For 9 point defects in crystals that contain iodine, the maximum shift of a host atom, outward shift of the neighbours and defect formation energy were calculated with rev-vdW-DF2 using VASP. The results are collected in the following table.

| crystal | crystal structure | defect | max. shift of a host atom (Å) | mean outward shift of neighbours (Å) | defect formation energy (eV) |
|---|---|---|---|---|---|
| BiSI | Pnma | Bi vacancy, cell of 23 atoms | 2.2 | −0.989 | 3.13 |
| Mg3ICl5 | P31m | Mg-on-Cl antisite (site 1 of 2), cell of 27 atoms | 0.5 | −0.403 | 5.46 |
| SbSI | Pnma | S vacancy, cell of 23 atoms | 0.5 | −0.148 | 1.58 |
| BiI | C2/m | I vacancy (site 2 of 2), cell of 23 atoms | 0.4 | −0.302 | 1.10 |
| Ge3I4Br2 | P-3m1 | I vacancy (site 2 of 2), cell of 35 atoms | 0.3 | −0.201 | 2.58 |
| MoAsI | P6_3mc | I-on-As antisite, cell of 24 atoms | 0.2 | 0.199 | 0.18 |
| FeI3 | P6_3/mcm | Fe vacancy, cell of 23 atoms | 0.2 | 0.132 | 0.73 |
| NiIBr | R3m | I-on-Br antisite, cell of 24 atoms | 0.1 | 0.041 | 0.26 |
| FeI2 | CdI2 type | Fe vacancy, cell of 23 atoms | 0.1 | 0.008 | −1.17 |

There is a general tendency for the maximum shift of a host atom to be larger in crystals with a higher defect formation energy. One departure from the trend concerns the Mg-on-Cl antisite in Mg3ICl5 and the Bi vacancy in BiSI. With a defect formation energy of 5.46 eV, the Mg-on-Cl antisite in Mg3ICl5 lies above the Bi vacancy in BiSI at 3.13 eV, but its maximum shift of a host atom, 0.5 Å, is smaller than that of the Bi vacancy in BiSI, 2.2 Å.

The defects considered are neutral. Their energies are given relative to the pure elements, with which atoms are exchanged.